**Volume per atom and density for a set of crystals of space group Pn-3m that contain antimony**

This table contains calculated values of volume per atom and density for 7 crystals of space group Pn-3m that contain antimony. All calculations were done in the unnamed code using PBE.

```
crystal,volume per atom (Å³),density (g/cm³)
Rb2Sb,86.9,1.86
SbBr2,44.9,3.47
GaSb2,35.1,4.93
Sb2S,34.9,4.38
MoSb2,34.2,5.50
Fe2Sb,32.6,3.97
Mo2Sb,31.6,5.50
```

There is a tendency for the density to be lower in crystals whose volume per atom is larger. GaSb2 has a larger volume per atom than Fe2Sb (35.1 Å³ against 32.6 Å³), but its density is higher (4.93 g/cm³ against 3.97 g/cm³). GaSb2 takes up more volume per atom than Fe2Sb, yet it has the higher density. The explanation is the mean atomic mass, which is 104.41 u for GaSb2 and only 77.82 u for Fe2Sb.